The maximum shift of a host atom and density of states near the Fermi level of 10 boron interstitials, calculated at the PBEsol level with the unnamed plane-wave code, are listed in the table.

```
crystal	crystal structure	defect	max. shift of a host atom (Å)	DOS within 0.4 eV of the Fermi level (states/eV per atom)
V15Ru	Pm-3m	B interstitial, cell of 33 atoms	0.52	1.251
AlNi7	Fm-3m	B interstitial, cell of 33 atoms	0.32	1.249
Ru	fcc	B interstitial, cell of 37 atoms	0.15	0.999
Co9Ge4B2	I-42m	B interstitial, cell of 31 atoms	1.09	0.876
LaAu	Cmcm	B interstitial, −0.5% biaxial strain in the (001) plane, cell of 25 atoms	0.17	0.830
FeNi	P4/mmm	B interstitial, cell of 33 atoms	0.14	0.825
Ti2WMoH2	Cm	B interstitial, cell of 25 atoms	1.35	0.534
PdGe	Pnma	B interstitial, cell of 33 atoms	0.27	0.325
LiHg3	P6_3/mmc	B interstitial, +1.2% biaxial strain in the (0001) plane, cell of 25 atoms	0.15	0.298
ZrTiSi4	F222	B interstitial, cell of 37 atoms	0.36	0.288
```

No clear relation between maximum shift of a host atom and density of states near the Fermi level is apparent in this set. The upper end of the density of states near the Fermi level range is occupied by the B interstitial in V15Ru (1.251 states/eV per atom) and the lower end by the B interstitial in ZrTiSi4 (0.288 states/eV per atom).